### Crystals that contain gallium and their density, formation energy, mean nearest-neighbour distance and maximum zone-centre phonon frequency without LO shift

The following table gives calculated values for the density, formation energy, mean nearest-neighbour distance and maximum zone-centre phonon frequency without LO shift of 15 crystals that contain gallium. All values come from PBEsol calculations performed in GPAW 26.7.0.

```
crystal	structure	density (g/cm³)	formation energy (eV/atom)	mean nearest-neighbour distance (Å)	max. phonon at Γ, no LO shift (cm⁻¹)
TaGaC2	P6_3mc	8.4	0.354	2.019	839
GaAsS4	I-4	3.2	-0.260	2.213	403
Li2GaInS4	I-42m	3.2	-0.986	2.350	390
LiGaS2	R-3m	3.6	-0.948	2.500	356
GaInAs2	P3m1	5.4	-0.222	2.510	249
Ga2SbAs	P3m1	5.4	-0.179	2.516	254
Al2GaSb2As	Imm2	4.6	-0.189	2.532	347
AlGaNiRu	P4mm	8.4	-0.542	2.537	349
Ga2InSbAs2	I-4m2	5.5	-0.192	2.545	242
VGa2	P6_422	7.1	-0.072	2.570	295
Ga2PtRh	P4/mmm	12.8	-0.617	2.633	229
La2MnGa6	Fm-3m	7.1	-0.580	2.640	242
GaTlSb2	P-4m2	6.7	0.029	2.719	199
YGaPb	P-62m	8.5	-0.443	2.860	166
GaIn3	Cmmm	7.3	0.028	3.126	140
```

A higher maximum zone-centre phonon frequency without LO shift is usually accompanied by a smaller mean nearest-neighbour distance in this table. An exception is AlGaNiRu compared with GaInAs2. Its maximum zone-centre phonon frequency without LO shift is higher: 349 cm⁻¹ versus 249 cm⁻¹. Its mean nearest-neighbour distance is larger: 2.537 Å versus 2.510 Å. Of all the entries, TaGaC2 shows the highest maximum zone-centre phonon frequency without LO shift (839 cm⁻¹) and GaIn3 the lowest (140 cm⁻¹).